Below are lattice parameter b and lattice parameter a of 8 crystals of space group P1, calculated with optB88-vdW using CP2K. Mean atomic masses come straight from the formulas, not from the calculations.

| crystal | b (Å) | a (Å) | mean atomic mass (u) |
|---|---|---|---|
| Y2Al2GaInN6 | 5.964 | 5.3665 | 42 |
| Mg3ZnSi4N8 | 5.293 | 5.0422 | 23 |
| ZnCdSn2As2P2 | 5.988 | 5.9807 | 78 |
| Ga5Sb2AsP2 | 7.158 | 5.8630 | 73 |
| Ga5SbAsP3 | 6.990 | 5.7186 | 64 |
| TaNbW2S8 | 6.541 | 6.3660 | 75 |
| ZrHfBr7Cl | 6.602 | 6.4702 | 86 |
| ZrHfBr3Cl5 | 6.456 | 6.3051 | 69 |

Lattice parameter a ranges from 5.0422 Å for Mg3ZnSi4N8 up to 6.4702 Å for ZrHfBr7Cl. On the whole, lattice parameter a follows mean atomic mass: where the mean atomic mass is higher, the lattice parameter a tends to be larger. The trend does not hold for ZnCdSn2As2P2 and TaNbW2S8. Although the mean atomic mass of ZnCdSn2As2P2 is higher (78 u versus 75 u), its lattice parameter a is smaller (5.9807 Å versus 6.3660 Å).